**Crystals that contain ytterbium: volume per atom and density**

Calculated data: volume per atom and density of 12 crystals that contain ytterbium. Method: PBE. Program: the unnamed code. The mean atomic mass is not a calculated result. It follows from the formula.

| crystal | mean atomic mass (u) | volume per atom (Å³) | density (g/cm³) |
|---|---|---|---|
| Yb2LaAl2 (I4/mmm) | 108 | 28.82 | 6.21 |
| CaYb2O3 (P-3m1) | 72 | 14.04 | 8.56 |
| Yb2I (P6/mmm) | 158 | 39.79 | 6.58 |
| Yb2Ti (I4/mmm) | 131 | 30.83 | 7.07 |
| YbCr2Ge2 (I4/mmm) | 84 | 17.57 | 7.98 |
| Yb2Be2SiS2 (Immm) | 65 | 22.95 | 4.72 |
| YbSe2 (fluorite) | 110 | 26.40 | 6.94 |
| Yb2OsP6 (Fm-3m) | 80 | 17.64 | 7.55 |
| YbH3 (Fm-3m) | 44 | 8.20 | 8.91 |
| YbOs (CsCl type) | 182 | 18.87 | 15.98 |
| Na3YbGeSe (R3m) | 66 | 26.17 | 4.16 |
| YbFe3 (Cu3Au type) | 85 | 15.00 | 9.42 |

The volume per atom mostly runs against the density. A higher density tends to mean a smaller volume per atom. Yb2Ti goes against this: its density is higher than that of Yb2Be2SiS2 (7.07 g/cm³ against 4.72 g/cm³), yet its volume per atom is larger (30.83 Å³ against 22.95 Å³). Yb2Ti is denser than Yb2Be2SiS2 although it has the larger volume per atom. The reason is the heavier atoms of Yb2Ti: 131 u on average against 65 u. A further case runs against the trend. Yb2I has a higher density than Na3YbGeSe (6.58 g/cm³ and 4.16 g/cm³). Even so, the volume per atom of Yb2I is larger than that of Na3YbGeSe (39.79 Å³ and 26.17 Å³). Heavier atoms make Yb2I the denser crystal. The average atom of Yb2I weighs 158 u, that of Na3YbGeSe 66 u. This outweighs the larger volume per atom of Yb2I. The density of YbOs is 15.98 g/cm³, the highest here. The density of Na3YbGeSe is 4.16 g/cm³, the lowest here.

Volumes from PBE tend to be a little too large, so densities come out a little too low.